Each of the 7 crystals that contain oxygen in the table was calculated with PBEsol in Quantum ESPRESSO, and the columns give the resulting basal-plane Drude plasma energy, density and volume per atom.

```
crystal           basal-plane Drude plasma energy (eV)  density (g/cm³)  volume per atom (Å³)
Ti2CO (R-3m)                                      6.75            5.255                  9.78
CoPtO2 (R-3m)                                     5.67           11.788                 10.07
IrO2 (rutile)                                     4.25           11.759                 10.55
RhO2 (rutile)                                     3.87            7.246                 10.31
RuO2 (rutile)                                     3.61            7.155                 10.29
Ti2O (CdI2 type)                                  2.95            5.196                 11.90
Sc2O (I4_1/amd)                                   2.66            3.882                 15.10
```

The highest basal-plane Drude plasma energy in the table belongs to Ti2CO (6.75 eV), the lowest to Sc2O (2.66 eV). Where the volume per atom is larger, the basal-plane Drude plasma energy is usually lower. IrO2 has a larger volume per atom than RuO2 (10.55 Å³ against 10.29 Å³), yet its basal-plane Drude plasma energy is higher: 4.25 eV against 3.61 eV.